Calculations with PET-OMAD-S in UPET supplied the change in volume per atom and distance to the site's neighbours shown here for 19 antimony-doped crystals.

```
crystal,crystal structure,defect,change in volume (%),mean distance to neighbours (Å)
Mg2Pb4SeS5,P3m1,"Sb-doped, cell of 36 atoms",-0.8,2.84
SiSn,zinc blende,"Sb-doped, cell of 32 atoms",0.3,2.63
MgCu4Sn,F-43m,"Sb-doped, cell of 24 atoms",0.5,2.94
Si3Ge,Amm2,"Sb-doped, +0.75% biaxial strain in the (11-20) plane, cell of 32 atoms",0.8,2.56
NbC,zinc blende,"Sb-doped, cell of 32 atoms",1.0,2.11
Si,R-3m,"Sb-doped, −2.4% biaxial strain in the (111) plane, cell of 32 atoms",1.0,2.54
SiGe,R3m,"Sb-doped, cell of 42 atoms",1.2,2.60
Si5Ge7,C2,"Sb-doped, cell of 36 atoms",1.5,2.62
Si5Ge3,Pmm2,"Sb-doped, cell of 32 atoms",1.6,2.59
MoSiC2,P3m1,"Sb-doped, cell of 48 atoms",1.7,2.07
Ge,P6_3/mmc,"Sb-doped, cell of 32 atoms",2.1,2.63
Zr2TaNbN4,Pmm2,"Sb-doped, cell of 32 atoms",2.1,2.34
ZnGeO3,R-3,"Sb-doped, cell of 40 atoms",2.2,2.01
Si5Ge6Sn,Pmm2,"Sb-doped, cell of 24 atoms",2.2,2.68
Si3Ge4Sn,I2_12_12_1,"Sb-doped, cell of 32 atoms",2.3,2.64
WSiC2,P6_3mc,"Sb-doped, cell of 32 atoms",2.6,2.09
MoSi2,I4/mmm,"Sb-doped, cell of 27 atoms",2.6,2.69
WMoN2,Pmm2,"Sb-doped, cell of 32 atoms",2.7,2.37
MoSiAs,P4/nmm,"Sb-doped, cell of 24 atoms",3.3,2.66
```

Sb-doped MoSiAs has the largest change in volume per atom in the table, at 3.3 %, and Sb-doped Mg2Pb4SeS5 the smallest, at −0.8 %. Sorted by distance to the site's neighbours, the crystals fall in no recognizable order of change in volume per atom. Splitting the table, the 4 crystals that contain molybdenum average 2.6 % in change in volume per atom, while the others average 1.4 %.